Using VASP 6.6.1 with HSE06, we calculated the electron affinity, band gap and ionisation energy for 9 films that contain boron. The table shows what came out. All structures used here had first been relaxed with PBEsol.

| crystal | crystal structure | film | electron affinity (eV) | band gap (eV) | ionisation energy (eV) |
|---|---|---|---|---|---|
| NaBH4(001) | P4_2/nmc | 5.8 Å | 0.8 | 6.9 | 7.71 |
| BN(10-10) | wurtzite | 4.4 Å | 1.0 | 5.5 | 6.54 |
| NaBS2(010) | P2_1/c | 8.2 Å | 2.6 | 3.3 | 5.83 |
| AlBN2(010) | Pmc2_1 | 10.0 Å | 2.9 | 3.1 | 5.98 |
| B3BiSbAs(11-20) | P3m1 | 3.7 Å | 3.6 | 1.7 | 5.35 |
| AlGa2BAs4(11-20) | P3m1 | 9.6 Å | 3.9 | 1.5 | 5.39 |
| Al4BSb5(100) | Imm2 | 8.4 Å | 4.2 | 1.1 | 5.26 |
| BAs(110) | – | 12 Å, As at the surface | 4.7 | 0.9 | 5.53 |
| BP(110) | zinc blende | 6.4 Å | 4.8 | 1.4 | 6.26 |

BP(110) has the largest electron affinity here, 4.8 eV, while NaBH4(001) has the smallest electron affinity, 0.8 eV. As a rule of thumb for this table, the electron affinity is smaller in crystals whose band gap is larger.

The tendency does not hold everywhere. Compare BP(110) and Al4BSb5(100): the band gap is 1.4 eV for BP(110) and 1.1 eV for Al4BSb5(100), while the electron affinity is 4.8 eV for BP(110) and 4.2 eV for Al4BSb5(100), so the electron affinity of BP(110) is larger. The 3 crystals that contain arsenic have a mean electron affinity of 4.1 eV, the others one of 2.7 eV.